# Table of distance to the site's neighbours and change in volume per atom for vanadium-doped crystals that contain sulfur

Here we compare 11 vanadium-doped crystals that contain sulfur. For each one the table gives the distance to the site's neighbours and change in volume per atom. The values come from PBE+D3(BJ) calculations in the unnamed code.

| crystal | crystal structure | defect | mean distance to neighbours (Å) | change in volume (%) |
|---|---|---|---|---|
| TaNb3Se4S4 | P3m1 | V-doped, cell of 36 atoms | 2.512 | −0.615 |
| TaWSe3S | P3m1 | V-doped, cell of 24 atoms | 2.460 | −1.176 |
| W2Se3S | P3m1 | V-doped, cell of 24 atoms | 2.424 | −0.827 |
| WMoSe2S2 | Pm | V-doped, cell of 24 atoms | 2.414 | −1.037 |
| HfSnS4 | P-3m1 | V-doped, cell of 24 atoms | 2.411 | −2.995 |
| LiTi3S6 | P-3m1 | V-doped, cell of 40 atoms | 2.406 | −0.287 |
| ZrTiS4 | P-3m1 | V-doped, cell of 24 atoms | 2.405 | −1.415 |
| TaMoS4 | P-6m2 | V-doped, +1% biaxial strain in the (0001) plane, cell of 24 atoms | 2.373 | −0.551 |
| TaW2MoS8 | Pmm2 | V-doped, cell of 48 atoms | 2.359 | −0.318 |
| W2Mo2SeS7 | Cm | V-doped, cell of 24 atoms | 2.355 | −1.216 |
| ReMo3S8 | Pmm2 | V-doped, cell of 24 atoms | 2.344 | −2.015 |

The distance to the site's neighbours of V-doped TaNb3Se4S4 is 2.512 Å. This is the largest value here. The smallest value belongs to V-doped ReMo3S8, at 2.344 Å. Compare the distance to the site's neighbours with the change in volume per atom. No clear trend links them in this set. The 5 crystals that contain molybdenum have a mean distance to the site's neighbours of 2.369 Å. The others have a mean of 2.436 Å. V-doped LiTi3S6 and V-doped ZrTiS4 have nearly the same distance to the site's neighbours, 2.406 Å and 2.405 Å. Their change in volume per atom differs clearly: −0.287 % against −1.415 %.